# Computed values for crystals that contain antimony: mean nearest-neighbour distance, Poisson's ratio and elastic constant C33

The table below lists the mean nearest-neighbour distance, Poisson's ratio and elastic constant C33 of 14 crystals that contain antimony, all calculated with SevenNet-0 in SevenNet.

| crystal | structure | mean nearest-neighbour distance (Å) | Poisson's ratio | C33 (GPa) |
|---|---|---|---|---|
| GaIn6Sb7 | R3m | 2.83 | 0.35 | 58 |
| In2SbP | R3m | 2.65 | 0.36 | 63 |
| Al2Ga5Sb4As3 | R3m | 2.56 | 0.32 | 79 |
| Ga4SbAsP2 | P-42m | 2.44 | 0.32 | 93 |
| Mg3Sb2 | P-3m1 | 2.91 | 0.33 | 60 |
| Al4SbPN2 | P3m1 | 2.15 | 0.37 | 131 |
| In7Au4Sb | R3m | 2.89 | 0.44 | 57 |
| Al3InSb2P2 | R3m | 2.49 | 0.33 | 85 |
| Al5SbAs2P2 | R3m | 2.43 | 0.31 | 129 |
| In2SbP | P-4m2 | 2.68 | 0.36 | 59 |
| NiSb2O6 | P-31m | 2.03 | 0.30 | 136 |
| Gd2AuSb4 | P-4m2 | 2.98 | 0.41 | 68 |
| Na6BiSb | P-6m2 | 3.15 | 0.34 | 32 |
| Ga3InSb2P2 | R3m | 2.50 | 0.32 | 77 |

The elastic constant C33 spans a range from 32 GPa for Na6BiSb up to 136 GPa for NiSb2O6. As a broad tendency, the crystals with the higher elastic constant C33 are those with the smaller mean nearest-neighbour distance, but the tendency admits exceptions. Gd2AuSb4 is an exception: its elastic constant C33 is higher than that of GaIn6Sb7 (68 GPa against 58 GPa), yet its mean nearest-neighbour distance is larger, 2.98 Å against 2.83 Å. The 4 crystals that contain aluminium have a mean elastic constant C33 of 106 GPa, the others one of 70 GPa.